With LDA in CP2K, we calculate the electron affinity and band gap of 12 films that contain sulfur and list them below. The calculations start from crystal structures that PBE has already relaxed.

```
crystal           crystal structure                   film  electron affinity (eV)  band gap (eV)
Ti3S2O4(001)                      –  9 Å, S at the surface                   5.670            0.5
Ge5Te4S(010)                     Cm                  8.3 Å                   4.197            0.8
Cd4HgS5(11-20)                  R3m                  6.3 Å                   4.560            1.4
La2SO6(001)                    C2/c                  8.1 Å                   1.147            4.1
MgZnSeS(11-20)                 P3m1                 12.1 Å                   3.994            2.1
Cd3TeSeS(010)                    Cm                  6.6 Å                   4.289            1.5
GaCuSeS(010)                     Cc                 11.7 Å                   4.455            0.9
ZnCdHgS3(11-20)                P3m1                  6.1 Å                   4.527            1.5
InAgS2(11-20)                  R-3m                  3.8 Å                   4.021            2.6
ZnS(11-20)                      R3m                  7.7 Å                   3.820            2.4
MgPbSeS(11-20)                  R3m                  8.1 Å                   3.640            1.7
ZnCd2SeS2(11-20)               P3m1                  4.1 Å                   3.978            2.2
```

The band gap and the electron affinity mostly move in opposite directions in this table. InAgS2(11-20) and MgPbSeS(11-20) break the tendency. The band gap is larger for InAgS2(11-20) (2.6 eV, against 1.7 eV), while the electron affinity is larger for InAgS2(11-20) (4.021 eV, against 3.640 eV). We find the largest band gap for La2SO6(001), at 4.1 eV, and the smallest band gap for Ti3S2O4(001), at 0.5 eV.